This table lists the band gap and mean nearest-neighbour distance of 12 crystals of space group P1, which I calculated with PBEsol in VASP. The mean atomic mass follows from the chemical formula alone, so it is not a computed result.

| crystal | mean atomic mass (u) | band gap (eV) | mean nearest-neighbour distance (Å) |
|---|---|---|---|
| BPSO3 | 20 | 4.8 | 1.56 |
| Nb4As3PO16 | 37 | 2.4 | 1.82 |
| TaNbV2O10 | 38 | 1.6 | 1.78 |
| Al3Ga5Te2Se2S4 | 61 | 1.3 | 2.36 |
| Al5Ga3As8 | 59 | 1.2 | 2.46 |
| Al3GaIn4As4P4 | 65 | 0.9 | 2.44 |
| AlIn3AsP3 | 67 | 0.9 | 2.45 |
| Zn2CdHg2PbS6 | 87 | 0.7 | 2.44 |
| Si2Bi3PO14 | 47 | 0.5 | 1.76 |
| Li2Sb2SeS3 | 54 | 0.0 | 2.60 |
| In2SbAs | 107 | 0.0 | 2.68 |
| Cd2GeSnP4 | 68 | 0.0 | 2.40 |

The band gap and the mean atomic mass tend to run against each other: where the band gap is larger, the mean atomic mass is mostly lower. This does not hold for AlIn3AsP3 and Li2Sb2SeS3: AlIn3AsP3 has the larger band gap of the two, 0.9 eV against 0.0 eV, and still the higher mean atomic mass, 67 u against 54 u. The 4 crystals that contain oxygen have a mean band gap of 2.3 eV, the others one of 0.6 eV.